Using VASP with optB88-vdW, we calculated the densities of states near the Fermi level of 6 crystals that contain gold, and the results are collected in the table. Structures used here were relaxed beforehand with PBE+D3(BJ). Only the formula is needed for the mean atomic mass, so it is not a result of the calculations.

| crystal | mean atomic mass (u) | DOS within 0.2 eV of the Fermi level (states/eV per atom) |
|---|---|---|
| AuBiPF (P3m1) | 113.98 | 0.52 |
| AuAsPF (P3m1) | 80.47 | 0.61 |
| Ga2Au2Se3S (P3m1) | 100.29 | 0.57 |
| AuSbPF (P3m1) | 92.18 | 0.54 |
| GaAuSeS (P-6m2) | 94.43 | 0.36 |
| AlAuSeS (R3m) | 83.75 | 0.13 |

At 0.61 states/eV per atom, the density of states near the Fermi level of AuAsPF is the highest listed. AlAuSeS sits at the other end with 0.13 states/eV per atom. Here, mean atomic mass and density of states near the Fermi level show no consistent connection.

Of the entries, 3 contain sulfur. Their mean density of states near the Fermi level is 0.35 states/eV per atom, against 0.56 states/eV per atom for the remainder. Along the series AuAsPF 0.61 states/eV per atom, AuSbPF 0.54 states/eV per atom, AuBiPF 0.52 states/eV per atom, only one element changes, moving down its group, and the density of states near the Fermi level falls at each step.